# Work function, surface energy, net spin moment per atom and mean nearest-neighbour distance of films that contain manganese

For 9 films that contain manganese, the table gives the work function, surface energy, net spin moment per atom and mean nearest-neighbour distance. These are calculated values, obtained with r2SCAN in the unnamed code.

```
crystal,crystal structure,film,work function (eV),surface energy (J/m²),net moment per atom (μB),mean nearest-neighbour distance (Å)
Sr3MnN3(0001),P6_3/m,5.2 Å,2.56,0.7,0.143,2.077
MnNi3(311),Cu3Au type,6.3 Å,4.29,2.5,1.528,2.417
MnInCu4(10-10),P6_3mc,12.7 Å,4.40,1.4,0.706,2.535
MnRhSb(110),half-Heusler,8.5 Å,4.41,1.2,1.371,2.570
MnAl2Ni(110),P4/mmm,7.9 Å,4.60,1.7,0.798,2.468
MnAlCo2(110),Heusler,9.9 Å,4.74,2.4,1.293,2.434
MnPt3(111),Cu3Au type,9.1 Å,5.11,1.8,1.203,2.728
Mn2ZnO6(10-10),P-31m,12.4 Å,7.46,0.3,0.444,1.770
MnNiF6(11-20),R-3,7.4 Å,8.30,1.2,0.655,1.800
```

Of all the crystals in the table, MnNi3(311) has the largest net spin moment per atom, 1.528 μB, and Sr3MnN3(0001) the smallest, 0.143 μB. Crystals with a higher surface energy mostly have a larger net spin moment per atom as well. MnAl2Ni(110) and MnRhSb(110) go against this. Although MnAl2Ni(110) has the higher surface energy of the two (1.7 J/m² and 1.2 J/m²), its net spin moment per atom of 0.798 μB is smaller than the 1.371 μB of MnRhSb(110).